# The calculated maximum atomic spin moment and volume per atom of a set of crystals that contain zirconium

Using PBE+U in VASP 6.6.1, we calculated the maximum atomic spin moment and volume per atom of 15 crystals that contain zirconium, and the results are collected in the table below. Unlike the other columns, the mean atomic mass was not calculated but simply read off the chemical formula.

| crystal | mean atomic mass (u) | max. spin moment of an atom (μB) | volume per atom (Å³) |
|---|---|---|---|
| ZrTa2NiO8 (P2) | 53 | 1.81 | 11.9 |
| Zr2NiCu2F14 (C2/m) | 33 | 1.85 | 13.9 |
| Zr2CoO5 (Cmcm) | 40 | 2.73 | 13.8 |
| NaZrCoF7 (Cmcm) | 31 | 2.80 | 14.1 |
| ZrMnPb2O6 (P4mm) | 66 | 3.10 | 13.6 |
| Ba4Zr3MnO12 (P4/mmm) | 53 | 3.61 | 14.6 |
| ZrFeAgF7 (Cmcm) | 39 | 3.79 | 14.6 |
| ZrMnZnO4 (P4_322) | 39 | 4.58 | 12.7 |
| ZrMnO3 (R-3) | 39 | 4.63 | 12.6 |
| LiZrMnF7 (Cmcm) | 29 | 4.69 | 14.8 |
| NaZrMnF7 (Cmcm) | 30 | 4.69 | 15.0 |
| KZrMnF7 (Cmcm) | 32 | 4.69 | 15.5 |
| RbZrMnF7 (Cmcm) | 36 | 4.69 | 15.8 |
| CsZrMnF7 (Cmcm) | 41 | 4.70 | 16.4 |
| GdZrF7 (P2_1) | 42 | 6.83 | 16.6 |

No crystal in the table has a maximum atomic spin moment above that of GdZrF7, which comes to 6.83 μB, and none falls below that of ZrTa2NiO8, at 1.81 μB. The volume per atom and the maximum atomic spin moment move together for most of these crystals, a larger volume per atom generally coming with a larger maximum atomic spin moment. The trend is not without exceptions. The volume per atom of NaZrCoF7 is larger than that of ZrMnO3, 14.1 Å³ compared with 12.6 Å³, but the maximum atomic spin moment of NaZrCoF7 is smaller: 2.80 μB against 4.63 μB. Zr2NiCu2F14 and ZrMnZnO4 break the pattern too: Zr2NiCu2F14 has the larger volume per atom (13.9 Å³ against 12.7 Å³), yet its maximum atomic spin moment, at 1.85 μB, is smaller than that of ZrMnZnO4 (4.58 μB).